### Calculated band gaps of crystals that contain oxygen

The table lists the band gaps of 13 crystals that contain oxygen, calculated with rSCAN in GPAW. The calculations start from structures that had already been relaxed with PBE. The mean atomic mass in the table is not a result of the calculations but follows directly from the chemical formula.

```
crystal     structure  mean atomic mass (u)  band gap (eV)
WO2            rutile                    72          0.000
WO3         ReO3 type                    58          0.876
WO3            P4/nmm                    58          0.883
WO3            P6/mmm                    58          0.903
ZrHfO4         P4/mmm                    56          3.808
SnO2           P3_221                    50          2.337
NaAgO    half-Heusler                    49          0.000
ZrO2           P2_1/c                    41          4.102
ZrGe3O8          C222                    36          2.762
GeO2             C2/c                    35          3.991
TiGeO4           Cmmm                    31          1.612
AlGaO3             Cm                    29          3.665
Si2N2O         Cmc2_1                    20          5.451
```

Crystals with a larger band gap tend to have a lower mean atomic mass. The trend does not hold everywhere. Compared with TiGeO4, ZrHfO4 has a larger band gap (3.808 eV against 1.612 eV), but its mean atomic mass is higher (56 u against 31 u).

The same holds for WO3 (P6/mmm) and NaAgO: although WO3 (P6/mmm) has a larger band gap, 0.903 eV compared with 0.000 eV, its mean atomic mass (58 u) is higher than that of NaAgO (49 u). Grouping the table shows a mean band gap of 0.665 eV among the 4 crystals that contain tungsten and of 3.081 eV among the remainder.